# Calculated elastic constant C11, minimum optical phonon frequency, transverse speed of sound and bulk modulus for crystals of space group I4/mcm

For 6 crystals of space group I4/mcm, I give the elastic constant C11, minimum optical phonon frequency, transverse speed of sound and bulk modulus below. These are calculated values, obtained with SevenNet-0 as implemented in SevenNet 0.13.0.

```
crystal  C11 (GPa)  min. optical phonon at Γ (cm⁻¹)  transverse speed of sound (km/s)  bulk modulus (GPa)
CoMo2          309                             89.2                             1.947              230.00
V2Co           231                            116.1                             2.500              203.82
In2Co           97                             44.4                             1.499               59.28
Th2Al           96                             48.3                             1.296               71.72
KBa4P3O         55                             42.8                             1.763               28.12
Na2Zn           26                             73.3                             1.851               19.75
```

Crystals with a higher minimum optical phonon frequency mostly have a higher transverse speed of sound as well, though not in every case. Compare Th2Al with KBa4P3O: Th2Al has the higher minimum optical phonon frequency (48.3 cm⁻¹ versus 42.8 cm⁻¹), but a transverse speed of sound (1.296 km/s) that is lower than that of KBa4P3O (1.763 km/s). Averaged over the 3 crystals that contain cobalt, the transverse speed of sound is 1.982 km/s, against 1.637 km/s for the rest. For transverse speed of sound, the range runs from 1.296 km/s for Th2Al up to 2.500 km/s for V2Co.